# Table of band gap and volume per atom for crystals that contain cadmium

Calculations with rev-vdW-DF2 in Quantum ESPRESSO yield the band gap and volume per atom for 10 crystals that contain cadmium. These values make up the table. The column of mean atomic masses is taken from the formulas rather than computed. Calculations of this kind do not show whether all of these crystals can be made. Some of them exist only on paper.

| crystal | structure | band gap (eV) | mean atomic mass (u) | volume per atom (Å³) |
|---|---|---|---|---|
| CdCuSn2O4 | P4mm | 0.0 | 59.67 | 16.218 |
| CdPbPCl | P3m1 | 0.0 | 96.51 | 25.338 |
| CdGeSe2 | I4/mcm | 0.0 | 85.75 | 22.829 |
| CdPbTe2 | P-6m2 | 0.0 | 143.70 | 41.907 |
| CdSnSe2 | P4mm | 0.0 | 97.27 | 27.027 |
| CdSnPbTe4 | R3m | 0.0 | 135.53 | 31.324 |
| Cd3H4O5 | P-3m1 | 0.8 | 35.10 | 10.871 |
| MgCdS2 | P-6m2 | 1.0 | 50.21 | 26.864 |
| Cd3SnBr8 | P-6m2 | 1.4 | 91.26 | 32.282 |
| CdSnBr4 | C2/m | 2.1 | 91.79 | 31.682 |

Crystals with a higher mean atomic mass tend to have a larger volume per atom as well. One exception is CdSnSe2. Its mean atomic mass of 97.27 u exceeds the 91.26 u of Cd3SnBr8, but its volume per atom (27.027 Å³) is smaller than that of Cd3SnBr8 (32.282 Å³). The volume per atom is largest for CdPbTe2 (41.907 Å³). It is smallest for Cd3H4O5 (10.871 Å³).